The net spin moments per atom listed here for 11 crystals of space group Pnma are calculated values (PBE, the unnamed code). The mean atomic mass is not a calculated result but follows from the formula.

| crystal | net moment per atom (μB) | mean atomic mass (u) |
|---|---|---|
| MnHO2 | 0.00 | 22 |
| LiMnAsO4 | 0.71 | 29 |
| VSeO5 | 0.14 | 30 |
| YTiO3 | 0.20 | 37 |
| YVO3 | 0.40 | 38 |
| CoSi | 0.14 | 44 |
| Fe3C | 1.38 | 45 |
| NbCrP | 0.47 | 59 |
| CrAs | 1.21 | 63 |
| MnCuAs | 1.20 | 64 |
| DyRuSi | 1.65 | 97 |

On the whole, the net spin moment per atom is larger for crystals whose mean atomic mass is higher. An exception: CoSi has a higher mean atomic mass than LiMnAsO4 (44 u against 29 u), yet its net spin moment per atom is smaller (0.14 μB against 0.71 μB). A further exception is MnCuAs compared with Fe3C. The mean atomic mass of MnCuAs (64 u) is higher than that of Fe3C (45 u), but its net spin moment per atom (1.20 μB) is smaller than that of Fe3C (1.38 μB). DyRuSi has the largest net spin moment per atom in the table (1.65 μB), and MnHO2 has the smallest net spin moment per atom (0.00 μB). If the table is split, the 5 crystals that contain oxygen come to a mean net spin moment per atom of 0.29 μB, the rest to 1.01 μB.